Calculated minimum direct gaps of crystals that contain bismuth

We calculated the minimum direct gaps of 6 crystals that contain bismuth with rev-vdW-DF2 in VASP 6.6.1 and give the results in the table. The crystal structures were relaxed beforehand with PBE+D3(BJ), a different method from the one used for these values. The mean atomic mass is read off the formula, so it does not depend on the calculations.

```
crystal,mean atomic mass (u),minimum direct gap (eV)
BiCl3 (P-3),78.8,3.199
BiBr3 (P-3),112.2,2.743
BiI3 (P-3),147.4,2.397
BiI3 (R-3),147.4,2.327
Ta2BiPS4O4 (Cm),66.2,2.234
Bi2SBr2O (P-4m2),104.3,1.562
```

The minimum direct gap ranges from 1.562 eV for Bi2SBr2O up to 3.199 eV for BiCl3. Sorted by mean atomic mass, the crystals show no clear pattern in their minimum direct gaps.